In this section I turn to 19 crystals that contain gallium. Their elastic constant C33, elastic constant C13 and shear modulus, as listed below, come from calculations with MACE-MPA-0 that I carried out in MACE 0.3.16.

\begin{tabular}{lrrrr}
\hline
crystal & structure & C33 (GPa) & C13 (GPa) & shear modulus (GPa) \\
\hline
GaIn4N5 & R-3m & 331 & 99.5 & 88 \\
Ta2Ga & P6\_3/mmc & 374 & 96.2 & 70 \\
YSc2GaN4 & R-3m & 362 & 91.7 & 97 \\
LaScAlGaO6 & R3 & 271 & 90.8 & 85 \\
Al5GaN6 & P31m & 319 & 84.0 & 108 \\
Al2Ga4PN5 & P3m1 & 269 & 71.4 & 70 \\
Al4GaAs3P2 & I-4m2 & 113 & 70.2 & 38 \\
ThGaSi & I-4m2 & 180 & 69.3 & 59 \\
AlGa2P3 & I-4m2 & 124 & 66.7 & 42 \\
LuGaO3 & R3 & 195 & 63.7 & 64 \\
ScAl2GaS6 & R3 & 148 & 57.3 & 36 \\
GaInS3 & R32 & 124 & 49.6 & 21 \\
Al2Ga3SbP4 & R3m & 146 & 47.5 & 36 \\
Al2Ga6As7N & P3m1 & 139 & 42.9 & 28 \\
Mn2AlGaIn2 & P4mm & 134 & 40.5 & 26 \\
GaIn2As3 & P3m1 & 99 & 31.0 & 22 \\
Al2Ga2Sb3As & R3m & 101 & 28.9 & 26 \\
Al3Ga4InSb8 & P3m1 & 96 & 26.7 & 25 \\
Al3GaIn3Sb7 & R3m & 88 & 25.9 & 21 \\
\hline
\end{tabular}

On the whole, crystals with a higher shear modulus also have a higher elastic constant C13, although the rule is not without exceptions. A counterexample: Al2Ga2Sb3As (shear modulus 26 GPa, elastic constant C13 28.9 GPa) and GaInS3 (shear modulus 21 GPa, elastic constant C13 49.6 GPa). The shear modulus of Al2Ga2Sb3As is higher, yet its elastic constant C13 is lower. The mean shear modulus is 78 GPa for the 5 crystals that contain nitrogen and 41 GPa for all the others.